**Surface energy and work function of films that contain palladium**

For 13 films that contain palladium, the table gives the surface energy and work function as calculated with PBEsol using GPAW.

| crystal | crystal structure | film | surface energy (J/m²) | work function (eV) |
|---|---|---|---|---|
| Mg3Pd(111) | Cu3Au type | 12.0 Å | 0.912 | 4.07 |
| FePd(11-20) | R-3m | 6.7 Å | 2.063 | 4.51 |
| Ag3Pd(11-20) | P-6m2 | 8.5 Å | 1.383 | 4.37 |
| PdSn4(001) | Ccce | 12.8 Å | 0.802 | 4.31 |
| ZnAl4Pd(11-20) | R-3m | 6.2 Å | 1.286 | 4.51 |
| PdSe2(010) | Pa-3 | 9.4 Å | 0.349 | 4.82 |
| FeNi2Pd2Pt(100) | C2 | 8.7 Å | 1.829 | 5.23 |
| CoPdSiGe(001) | P2_1 | 9.4 Å | 1.115 | 4.66 |
| NiAuPdSn(11-20) | P3m1 | 8.0 Å | 1.187 | 4.74 |
| PdSb(11-20) | NiAs type | 8.2 Å | 0.905 | 4.79 |
| SrLaPd4As4(010) | C2/m | 8.6 Å | 1.042 | 3.89 |
| LiMgPdSn(110) | F-43m | 6.8 Å | 0.976 | 4.00 |
| CuAgPdSn(100) | Pmn2_1 | 9.0 Å | 1.017 | 4.65 |

FeNi2Pd2Pt(100) has the largest work function in the table (5.23 eV). The smallest belongs to SrLaPd4As4(010) (3.89 eV). The work function and the surface energy vary here without a clear connection.